### Results for minimum direct gap and ionisation energy of sheets that contain selenium

For 6 sheets that contain selenium, the minimum direct gap and ionisation energy were calculated with PW91 using GPAW, and the values are given below. The crystal structures had been relaxed with rev-vdW-DF2 before these calculations were made.

| crystal | form | minimum direct gap (eV) | ionisation energy (eV) |
|---|---|---|---|
| PbSe | 3 layers | 0.962 | 4.5 |
| WMoTe3Se | 2 layers | 1.124 | 4.5 |
| GeSe | 3 layers | 0.936 | 4.6 |
| Ge2SeS | 2 layers | 1.192 | 4.7 |
| WSe2 | turned 180°, Se over a hollow | 1.619 | 5.1 |
| MoSe2 | 4 layers | 1.423 | 5.1 |

A tendency is seen for the ionisation energy to rise with the minimum direct gap: a larger minimum direct gap mostly goes with a higher ionisation energy. Against the trend, a larger minimum direct gap is found for WMoTe3Se than for GeSe (1.124 eV and 0.936 eV), whereas the ionisation energy of WMoTe3Se is lower: 4.5 eV, compared with 4.6 eV. Of all entries, WSe2 has the largest minimum direct gap, at 1.619 eV, while GeSe has the smallest, at 0.936 eV.